**Results: volume per atom and shear modulus of crystals that contain niobium**

This section reports the volume per atom and shear modulus of 9 crystals that contain niobium. The values were calculated with UPET 0.3.1, using PET-MAD-S 1.6.

```
crystal    structure  volume per atom (Å³)  shear modulus (GPa)
NbW3C2N2        Pmm2                  10.5                183.0
Hf3Nb3CN5       P2/m                  11.4                111.8
Ta2NbWS8         P-1                  19.0                 67.8
HfNbAl6         C2/m                  16.4                 98.0
Nb4AsP3           P1                  16.4                 96.5
HfNb3N4        P-6m2                  10.9                181.9
Nb7Mo         I4/mmm                  17.9                 20.1
NbWCO           Pmma                  11.1                 84.9
Ta4Nb3C7        R-3m                  11.2                131.7
```

The lowest shear modulus was calculated for Nb7Mo, 20.1 GPa, whereas NbW3C2N2 reaches the highest shear modulus in the set, 183.0 GPa. An inverse relation between volume per atom and shear modulus is observed: a larger volume per atom mostly goes with a lower shear modulus. This does not hold for Hf3Nb3CN5 compared with NbWCO. With a larger volume per atom, 11.4 Å³ versus 11.1 Å³, Hf3Nb3CN5 nonetheless has a higher shear modulus, 111.8 GPa versus 84.9 GPa. Averaged over the 3 crystals that contain nitrogen, the shear modulus is 158.9 GPa. For the remaining crystals the mean is 83.2 GPa. HfNb3N4 and NbWCO have nearly the same volume per atom (10.9 Å³ and 11.1 Å³) but clearly different shear moduli (181.9 GPa and 84.9 GPa).